Distance to the site's neighbours and change in volume per atom of point defects in crystals that contain tin

With tblite 0.8.0, the distance to the site's neighbours and change in volume per atom were computed at the GFN1-xTB level for 7 point defects in crystals that contain tin, which are collected in the following table.

| crystal | crystal structure | defect | mean distance to neighbours (Å) | change in volume (%) |
|---|---|---|---|---|
| Si5SnC6 | P3m1 | 5% Ga | 2.093 | 0.77 |
| Si3Ge4Sn | Pmm2 | Al-doped, cell of 32 atoms | 2.490 | 0.46 |
| SiSn | Imm2 | 6.67% Ge, −1.2% biaxial strain in the (001) plane | 2.636 | 0.39 |
| Ge11Sn5 | P3m1 | 6.67% Bi | 2.682 | 0.37 |
| Ge4Sn | C2/m | 6.25% P | 2.509 | -0.95 |
| Si2Ge3Sn | Cm | B-doped, cell of 36 atoms | 2.227 | -2.31 |
| Si3Ge2Sn | P3m1 | B-doped, cell of 24 atoms | 2.202 | -4.50 |

The change in volume per atom and the distance to the site's neighbours appear to be unrelated for the crystals listed here. The largest change in volume per atom in the table is found for Si5SnC6 with 5% Ga (0.77 %), the smallest for B-doped Si3Ge2Sn (-4.50 %).